### Calculated values of band gap and volume per atom for crystals that contain zinc

The following table reports calculated band gap and volume per atom for 17 crystals that contain zinc, obtained with vdW-DF2 in SIESTA. Unlike the other columns, the mean atomic mass does not result from the calculations and is obtained from the formula alone.

| crystal | structure | band gap (eV) | volume per atom (Å³) | mean atomic mass (u) |
|---|---|---|---|---|
| Zn3HgSe2S2 | P3m1 | 0.000 | 24.823 | 77.35 |
| Ta2Zn2O7 | C2/m | 3.384 | 14.352 | 54.97 |
| ZnSnO2 | P4mm | 1.564 | 18.290 | 54.02 |
| ZnO | P4/nmm | 0.000 | 14.630 | 40.69 |
| ZnO | zinc blende | 0.858 | 13.054 | 40.69 |
| Ca2ZnCdO4 | P-42m | 1.472 | 16.883 | 40.24 |
| RbKZn2F6 | Fm-3m | 3.986 | 14.896 | 36.93 |
| Mg3Zn5O8 | C2 | 1.775 | 13.521 | 32.99 |
| Mg3Zn5O8 | Amm2 | 1.759 | 13.508 | 32.99 |
| Mg3Zn5O8 | Pm | 1.641 | 13.504 | 32.99 |
| Mg3Zn5O8 | Cm | 1.770 | 13.528 | 32.99 |
| Mg2Zn3O5 | R3m | 1.487 | 12.883 | 32.47 |
| Ca3ZnO4 | P-43m | 2.358 | 17.173 | 31.20 |
| Li2ZnCdF6 | R3 | 3.962 | 11.723 | 30.57 |
| ZnSiO3 | C2/m | 2.511 | 10.345 | 28.29 |
| Zn2P2O7 | C2/m | 3.460 | 11.546 | 27.70 |
| ZnBe3O4 | Amm2 | 3.746 | 9.061 | 19.55 |

For the majority of entries, a crystal whose volume per atom is larger than that of another also has a higher mean atomic mass. For Ca3ZnO4 and ZnO (zinc blende) the trend is reversed: Ca3ZnO4 has the larger volume per atom of the two (17.173 Å³ against 13.054 Å³), while its mean atomic mass is lower (31.20 u against 40.69 u). For the 14 crystals that contain oxygen, we obtain a mean volume per atom of 13.734 Å³, while the rest average 17.147 Å³. Among the crystals considered, Zn3HgSe2S2 has the largest volume per atom (24.823 Å³), whereas ZnBe3O4 has the smallest volume per atom (9.061 Å³).